### Table of entropy at 298 K, heat capacity at 300 K, Debye temperature and extinction coefficient at 193 nm for crystals that contain tin

I ran PBEsol calculations in VASP for 6 crystals that contain tin. The table gives their entropy at 298 K, heat capacity at 300 K, Debye temperature and extinction coefficient at 193 nm.

| crystal | structure | entropy at 298 K (J/(K·mol of atoms)) | isobaric heat capacity at 300 K (J/(K·mol of atoms)) | elastic Debye temperature (K) | extinction coefficient at 193 nm |
|---|---|---|---|---|---|
| BaSnO3 | cubic perovskite | 25.7 | 21.26 | 500.61 | 0.909 |
| Ba2SnO4 | I4/mmm | 27.9 | 21.75 | 374.61 | 1.065 |
| ZnSnP2 | I-42d | 29.9 | 22.44 | 350.57 | 2.554 |
| Cu2ZnSnSe4 | I-42m | 38.4 | 23.93 | 246.20 | 2.128 |
| Pd3Sn | Cu3Au type | 37.9 | 24.70 | 322.53 | 1.809 |
| SnTe | rock salt | 50.1 | 25.48 | 227.59 | 2.161 |

- Crystals with a higher extinction coefficient at 193 nm mostly have a lower Debye temperature. It is a tendency, not a strict rule.
- ZnSnP2 and Cu2ZnSnSe4 go against this. ZnSnP2 has the higher extinction coefficient at 193 nm, 2.554 against 2.128. Yet its Debye temperature is higher, 350.57 K against 246.20 K.
- ZnSnP2 has the highest extinction coefficient at 193 nm in the table, at 2.554. BaSnO3 has the lowest, at 0.909.